Here are 8 crystals that contain nickel. The columns show formation energy, density and mean nearest-neighbour distance. These are calculated values. The method is PBEsol, and the program is the unnamed code. The mean atomic mass comes straight from the chemical formula. It is not part of the calculations.

```
crystal      structure  formation energy (eV/atom)  mean atomic mass (u)  density (g/cm³)  mean nearest-neighbour distance (Å)
CoNiSiGe        P2_1/m                     -0.4673                 54.59             7.35                                2.280
CoNiGe2         Pmc2_1                     -0.3472                 65.72             8.46                                2.313
Ni6Pd2Si3Ge         Pm                     -0.5400                 60.16             8.50                                2.315
CoNiMoSi6         Imm2                     -0.3317                 42.45             5.16                                2.326
TiNiGe            Pnma                     -0.7529                 59.73             7.35                                2.423
Ga2CoNi           P4mm                     -0.3659                 64.27             9.15                                2.471
CoNiCuAgSn4         Pm                     -0.1043                 95.49             8.65                                2.566
Al7Ni             C2/m                     -0.1039                 30.95             3.42                                2.665
```

Among these crystals, Ga2CoNi has the highest density. Al7Ni has the lowest one. The mean atomic mass and the density tend to rise together. A higher mean atomic mass usually comes with a higher density. Some crystals may not follow. CoNiGe2 and Ni6Pd2Si3Ge break this trend. CoNiGe2 has the higher mean atomic mass of the two, 65.72 u against 60.16 u. Yet its density is lower: 8.46 g/cm³ against 8.50 g/cm³. The density follows from two numbers. One is the mean atomic mass, in u. The other is the volume per atom, in Å³. Their ratio, times 1.6605, is the density in g/cm³.